Below you will find 7 crystals that contain carbon, each with its elastic constant C12, elastic constant C44 and density. These numbers were calculated, not measured: the method is LDA, and the program is VASP.

```
crystal,C12 (GPa),C44 (GPa),density (g/cm³)
Mg2C (antifluorite),3.98,63,2.60
Sc3AlC (Pm-3m),44.84,84,3.32
Cs2PdC2 (P-3m1),22.82,4,4.88
Ti4C3N (Pm-3m),130.57,197,5.25
VC (rock salt),148.49,201,6.10
Cd2C (antifluorite),60.84,28,8.36
Hf3TaC4 (Pm-3m),125.33,192,13.62
```

The density runs from 2.60 g/cm³ for Mg2C up to 13.62 g/cm³ for Hf3TaC4. There is a tendency here: a higher density usually goes along with a higher elastic constant C12. Here is one case that does not fit: the density is 8.36 g/cm³ for Cd2C and 5.25 g/cm³ for Ti4C3N, while the elastic constant C12 is 60.84 GPa for Cd2C and 130.57 GPa for Ti4C3N, so Cd2C has the lower elastic constant C12 of the two.